## Computed Fermi velocity, lattice parameter a and density of states near the Fermi level for crystals of space group Pmmm that contain ruthenium

What follows are the calculated Fermi velocity, lattice parameter a and density of states near the Fermi level of 6 crystals of space group Pmmm that contain ruthenium. The method was PBE, and the program was CP2K.

```json
[
  {"crystal": "TiCoRuMo", "mean Fermi velocity (×10⁵ m/s)": 3.532, "a (Å)": 3.49, "DOS within 0.2 eV of the Fermi level (states/eV per atom)": 1.3},
  {"crystal": "NiRu3", "mean Fermi velocity (×10⁵ m/s)": 3.614, "a (Å)": 2.68, "DOS within 0.2 eV of the Fermi level (states/eV per atom)": 1.3},
  {"crystal": "TaCoRuMo", "mean Fermi velocity (×10⁵ m/s)": 4.337, "a (Å)": 3.71, "DOS within 0.2 eV of the Fermi level (states/eV per atom)": 1.1},
  {"crystal": "TiCoPtRu", "mean Fermi velocity (×10⁵ m/s)": 3.332, "a (Å)": 3.70, "DOS within 0.2 eV of the Fermi level (states/eV per atom)": 1.0},
  {"crystal": "TaCoRhRu", "mean Fermi velocity (×10⁵ m/s)": 3.682, "a (Å)": 3.77, "DOS within 0.2 eV of the Fermi level (states/eV per atom)": 0.9},
  {"crystal": "CoRuWMo", "mean Fermi velocity (×10⁵ m/s)": 5.019, "a (Å)": 3.77, "DOS within 0.2 eV of the Fermi level (states/eV per atom)": 0.9}
]
```

Crystals with a larger lattice parameter a tend to have a lower density of states near the Fermi level. TaCoRuMo and TiCoPtRu break the pattern. The lattice parameter a of TaCoRuMo, 3.71 Å, is larger than the 3.70 Å of TiCoPtRu. Even so, its density of states near the Fermi level is higher: 1.1 states/eV per atom against 1.0 states/eV per atom.